### Volume per atom and density of elemental crystals

The table lists the volume per atom and density of 13 elemental crystals, calculated with PBEsol in VASP 6.6.1.

```
crystal        volume per atom (Å³)  density (g/cm³)
Pa (I4/mmm)                  23.565           16.280
Hg (I4/mmm)                  24.069           13.839
Hg (P6/mmm)                  24.384           13.660
Bi (hcp)                     30.073           11.539
Pb (I4_1/amd)                31.106           11.061
Bi (C2/m)                    32.312           10.740
Bi (Pmma)                    33.246           10.438
Nb (hcp)                     17.982            8.579
Sb (Cmmm)                    28.719            7.040
Ge (hcp)                     18.319            6.583
Ga (R-3m)                    21.564            5.369
Mg (I4/mmm)                  22.474            1.796
K (R-3m)                     71.057            0.914
```

Highest value of volume per atom: K, 71.057 Å³. Lowest value: Nb, 17.982 Å³. For these crystals, the density gives no clear indication of the volume per atom. Density is the mean atomic mass divided by the volume per atom. With the mass in u and the volume in Å³, the quotient is multiplied by 1.6605 to obtain g/cm³.